Volume per atom and formation energy of crystals that contain boron

This table covers 7 crystals that contain boron. It gives their volume per atom and formation energy, calculated with SG4. The program was VASP 6.6.1.

\begin{tabular}{lrrr}
\hline
crystal & structure & volume per atom (Å³) & formation energy (eV/atom) \\
\hline
TaVB4 & Pmma & 8.430 & -0.761 \\
VWB4 & Pmma & 8.216 & -0.486 \\
Rh2B & Pnnm & 11.723 & -0.266 \\
Pt2B & Pnnm & 12.825 & -0.244 \\
InCu2BSe4 & I-4 & 20.087 & -0.221 \\
TlCu2BSe4 & I-4 & 20.539 & -0.115 \\
B2SbAs & R3m & 15.640 & 0.254 \\
\hline
\end{tabular}

There is a positive tendency. Where the volume per atom is larger, the formation energy is mostly higher too. An exception: TaVB4 has a larger volume per atom than VWB4 (8.430 Å³ against 8.216 Å³). Its formation energy is lower all the same (-0.761 eV/atom against -0.486 eV/atom). TlCu2BSe4 has the largest volume per atom in the table, 20.539 Å³. VWB4 has the smallest volume per atom, 8.216 Å³.